Table of distance to the site's neighbours, substitution energy and change in volume per atom for point defects in crystals that contain niobium

For each of 17 point defects in crystals that contain niobium, the table gives distance to the site's neighbours, substitution energy and change in volume per atom. Values are results of SevenNet-0 calculations carried out with SevenNet 0.13.0.

```json
[
  {"crystal": "Nb6AlAs", "crystal structure": "Pm-3", "defect": "P-doped, cell of 32 atoms", "mean distance to neighbours (Å)": 2.883, "substitution energy (eV)": -0.30, "change in volume (%)": -0.64},
  {"crystal": "Nb4AsP3", "crystal structure": "Pmm2", "defect": "Si-doped, cell of 32 atoms", "mean distance to neighbours (Å)": 2.601, "substitution energy (eV)": 0.26, "change in volume (%)": -0.27},
  {"crystal": "Ta4NbN5", "crystal structure": "P-6m2", "defect": "Mo-doped, cell of 40 atoms", "mean distance to neighbours (Å)": 2.284, "substitution energy (eV)": 1.55, "change in volume (%)": -0.24},
  {"crystal": "NbWC", "crystal structure": "P3m1", "defect": "Mo-doped, cell of 27 atoms", "mean distance to neighbours (Å)": 2.162, "substitution energy (eV)": -0.08, "change in volume (%)": -0.02},
  {"crystal": "HfNbN2", "crystal structure": "P-6m2", "defect": "O-doped, cell of 36 atoms", "mean distance to neighbours (Å)": 2.287, "substitution energy (eV)": -0.72, "change in volume (%)": 0.24},
  {"crystal": "Nb", "crystal structure": "bcc", "defect": "Hf-doped, cell of 32 atoms", "mean distance to neighbours (Å)": 2.924, "substitution energy (eV)": 0.25, "change in volume (%)": 0.45},
  {"crystal": "TaNbC2", "crystal structure": "P-6m2", "defect": "B-doped, cell of 32 atoms", "mean distance to neighbours (Å)": 2.360, "substitution energy (eV)": -0.09, "change in volume (%)": 0.73},
  {"crystal": "TaNbCr4", "crystal structure": "F-43m", "defect": "Zr-doped, cell of 24 atoms", "mean distance to neighbours (Å)": 2.956, "substitution energy (eV)": 0.50, "change in volume (%)": 1.14},
  {"crystal": "HfNb3O8", "crystal structure": "Immm", "defect": "F-doped, cell of 24 atoms", "mean distance to neighbours (Å)": 2.285, "substitution energy (eV)": 0.26, "change in volume (%)": 1.14},
  {"crystal": "Ti2NbSi2", "crystal structure": "P4/mbm", "defect": "Zr-doped, cell of 30 atoms", "mean distance to neighbours (Å)": 2.718, "substitution energy (eV)": 0.19, "change in volume (%)": 1.35},
  {"crystal": "Nb2CN", "crystal structure": "P-3m1", "defect": "Bi-doped, +2% biaxial strain in the (0001) plane, cell of 36 atoms", "mean distance to neighbours (Å)": 2.442, "substitution energy (eV)": 6.02, "change in volume (%)": 1.41},
  {"crystal": "TaNb5N6", "crystal structure": "Cm", "defect": "Bi-doped, cell of 36 atoms", "mean distance to neighbours (Å)": 2.523, "substitution energy (eV)": 5.55, "change in volume (%)": 2.76},
  {"crystal": "Nb2C", "crystal structure": "CdI2 type", "defect": "Si-doped, cell of 27 atoms", "mean distance to neighbours (Å)": 2.424, "substitution energy (eV)": 2.66, "change in volume (%)": 3.02},
  {"crystal": "Li2TaNbO6", "crystal structure": "R3", "defect": "Hg-doped, cell of 40 atoms", "mean distance to neighbours (Å)": 2.485, "substitution energy (eV)": 4.46, "change in volume (%)": 3.57},
  {"crystal": "NbNO", "crystal structure": "P2_1/c", "defect": "Cl-doped, cell of 24 atoms", "mean distance to neighbours (Å)": 2.411, "substitution energy (eV)": 3.35, "change in volume (%)": 3.82},
  {"crystal": "TaNb2N3", "crystal structure": "P-6m2", "defect": "P-doped, cell of 24 atoms", "mean distance to neighbours (Å)": 2.409, "substitution energy (eV)": 2.63, "change in volume (%)": 3.97},
  {"crystal": "Ti2NbAs2C", "crystal structure": "P3m1", "defect": "Bi-doped, cell of 24 atoms", "mean distance to neighbours (Å)": 2.890, "substitution energy (eV)": 3.43, "change in volume (%)": 5.13}
]
```

Crystals with a larger change in volume per atom tend to have a higher substitution energy as well, though not in every case. A counterexample is Zr-doped Ti2NbSi2 against Mo-doped Ta4NbN5: its change in volume per atom is larger (1.35 % against -0.24 %), but its substitution energy of 0.19 eV is lower than the 1.55 eV of Mo-doped Ta4NbN5. Of the crystals listed, Bi-doped Nb2CN has the highest substitution energy, at 6.02 eV, and O-doped HfNbN2 the lowest, at -0.72 eV.

All defects are treated as neutral, with energies for atoms exchanged with the pure elements.